### Fermi velocity and density of states near the Fermi level of crystals that contain germanium

Below are 15 crystals that contain germanium. We calculated their Fermi velocity and density of states near the Fermi level with r2SCAN, using GPAW 26.7.0. The structures used here come from an earlier relaxation with PBEsol, which is another method. Note the difference: the mean atomic mass is not computed. It is fixed by the formula.

| crystal | mean Fermi velocity (×10⁵ m/s) | DOS within 0.2 eV of the Fermi level (states/eV per atom) | mean atomic mass (u) |
|---|---|---|---|
| SiGe (I-4m2) | 13.731 | 0.34 | 50.36 |
| CaGe2 (I4/mmm) | 10.430 | 0.34 | 61.78 |
| InNi2Ge (Heusler) | 6.850 | 0.36 | 76.21 |
| PtGe (P-6m2) | 5.226 | 0.18 | 133.86 |
| MnFe2Ge (Heusler) | 2.697 | 0.86 | 59.81 |
| InAg2Ge (Heusler) | 9.242 | 0.48 | 100.80 |
| TiNbGe2 (R-3m) | 3.632 | 0.60 | 71.51 |
| Cr3Ge (Cmmm) | 3.415 | 0.78 | 57.15 |
| CoNiSiGe (Pmm2) | 3.125 | 0.52 | 54.59 |
| Nb2Ge (CdI2 type) | 5.339 | 0.52 | 86.15 |
| PtGe (zinc blende) | 9.883 | 0.41 | 133.86 |
| MnNiAuGe (F-43m) | 5.343 | 0.50 | 95.81 |
| CoGe2 (I4/mmm) | 5.292 | 0.53 | 68.06 |
| ZrGe (rock salt) | 5.117 | 0.21 | 81.93 |
| Cr3Ge (Cu3Au type) | 2.883 | 1.06 | 57.15 |

The Fermi velocity spans from 2.697 ×10⁵ m/s for MnFe2Ge to 13.731 ×10⁵ m/s for SiGe. As a rule, a higher density of states near the Fermi level comes with a lower Fermi velocity. There may be exceptions. Not all crystals follow it. InAg2Ge has a higher density of states near the Fermi level than PtGe (P-6m2), 0.48 states/eV per atom versus 0.18 states/eV per atom. Its Fermi velocity, however, is higher: 9.242 ×10⁵ m/s versus 5.226 ×10⁵ m/s.